**Crystals that contain tellurium and their band gaps**

Below you will find 15 crystals that contain tellurium. Their band gaps were computed with HSE06 in VASP. Before running these calculations, we relaxed all structures with r2SCAN. The mean atomic mass column is not computed by the method. It is fixed by the formula of each crystal.

```
crystal              band gap (eV)  mean atomic mass (u)
Mg8Te7Se (Pmm2)               3.00                 72.91
Zn5TeSe4 (I-4m2)              2.08                 77.04
LaLuCu2Te2O2 (P4mm)           1.97                 91.02
InTlTeS4 (I-4)                1.91                 82.15
Zn4TeSe2S (P1)                1.86                 72.39
AlInCuAuTe4 (I-4)             1.08                114.09
Cd6TeSeS4 (P3m1)              0.77                 84.11
Ag2HgSiTe4 (I-42m)            0.59                119.35
ReTeS (F-43m)                 0.54                115.29
Cu2HgGeTe4 (I-4)              0.37                113.84
In3AgAs2Te2 (P-4m2)           0.37                107.17
Ga2In6Te7S (Amm2)             0.37                109.60
In2CuAuTe2Se2 (C2)            0.29                112.91
HfPdTe4 (P-3m1)               0.00                132.55
ZnSnTe2 (P-3m1)               0.00                109.82
```

On the whole, a higher mean atomic mass goes with a smaller band gap in this table. Expect some exceptions. Not every pair follows this. For AlInCuAuTe4 the mean atomic mass is 114.09 u and the band gap is 1.08 eV. For In3AgAs2Te2 they are 107.17 u and 0.37 eV. So the higher mean atomic mass here comes with the larger band gap.

These results say nothing about whether each crystal can be made. A few of them exist only on paper.